A computational survey of work function, surface energy and maximum atomic spin moment in films that contain nickel

This table collects PBE results for the work function, surface energy and maximum atomic spin moment of 16 films that contain nickel. I performed the calculations with VASP 6.6.1.

| crystal | crystal structure | film | work function (eV) | surface energy (J/m²) | max. spin moment of an atom (μB) |
|---|---|---|---|---|---|
| NiAu(10-10) | R-3m | 4.9 Å | 5.17 | 1.025 | 0.8 |
| CdNiSe2(11-20) | R3m | 8.2 Å | 5.05 | 0.240 | 0.3 |
| La2NiS4(100) | I4/mmm | 7.0 Å | 4.93 | 0.481 | 0.7 |
| CoNiCu(110) | I4mm | 3.5 Å | 4.79 | 1.975 | 1.9 |
| Ni2Pt(010) | P2_1/m | 4.0 Å | 4.76 | 2.034 | 0.9 |
| Fe4Ni(010) | Fmmm | 4.0 Å | 4.69 | 2.225 | 2.8 |
| NiPd(100) | Pmmn | 5.4 Å | 4.66 | 1.764 | 0.9 |
| Fe3Ni2(010) | Fmmm | 7.6 Å | 4.65 | 2.227 | 2.9 |
| ZnAl3FeNi3(110) | P4mm | 4.1 Å | 4.53 | 1.608 | 2.2 |
| MnNi2(110) | I4/mmm | 5.6 Å | 4.51 | 1.852 | 3.9 |
| Co4NiRh2(100) | Imm2 | 5.2 Å | 4.48 | 2.222 | 1.9 |
| Fe2Ni3(001) | Immm | 12.7 Å | 4.43 | 2.308 | 2.7 |
| NiO(001) | rock salt | 8.4 Å | 4.40 | 0.614 | 1.5 |
| FeNi2(100) | I4/mmm | 5.0 Å | 4.37 | 2.378 | 2.9 |
| MnGaNiAg(110) | P4mm | 8.1 Å | 4.37 | 1.180 | 3.8 |
| MnFeNi(110) | I4mm | 5.2 Å | 4.35 | 2.084 | 3.8 |

Across the table, the maximum atomic spin moment and the work function broadly move in opposite directions. An exception: Fe4Ni(010) has a larger maximum atomic spin moment than NiO(001) (2.8 μB against 1.5 μB), yet its work function of 4.69 eV is larger than the 4.40 eV of NiO(001).